Minimum direct gaps of crystals that contain oxygen

The table below gives the minimum direct gaps of 15 crystals that contain oxygen, calculated with GLLB-SC in GPAW 26.7.0. Structural relaxation was carried out separately, with PBEsol, before the present calculations were run. The mean atomic mass listed here requires no calculation beyond averaging the atomic masses in the formula.

```
crystal    structure  mean atomic mass (u)  minimum direct gap (eV)
WO3        ReO3 type                 57.96                    3.054
ZrTiO4          R-3m                 33.85                    3.717
SrTiO3        P4/mbm                 36.70                    4.000
TaNbO5          P2/m                 50.55                    4.337
SnO2           Fd-3m                 50.24                    4.560
Nb2O5           Pmmn                 37.97                    5.094
ZrTiO4            Pc                 33.85                    5.281
Zr2HfTiO8         P2                 44.73                    5.511
Ba4Nb2O9      P6_3/m                 58.61                    6.440
ZrO2        P4_2/mnm                 41.07                    6.749
ZrHfO4            Pc                 55.62                    7.388
SiGeO4            P2                 27.45                    7.524
ZrHf3O8        P-4m2                 62.89                    7.584
SiO2          P3_221                 20.03                   10.037
SiO2              C2                 20.03                   10.295
```

The mean atomic mass and the minimum direct gap do not appear to be related in any consistent way here. WO3 and Ba4Nb2O9 have almost the same mean atomic mass (57.96 u and 58.61 u) but a clearly different minimum direct gap (3.054 eV and 6.440 eV). A mean minimum direct gap of 9.285 eV is found for the 3 crystals that contain silicon, and one of 5.310 eV for those that do not.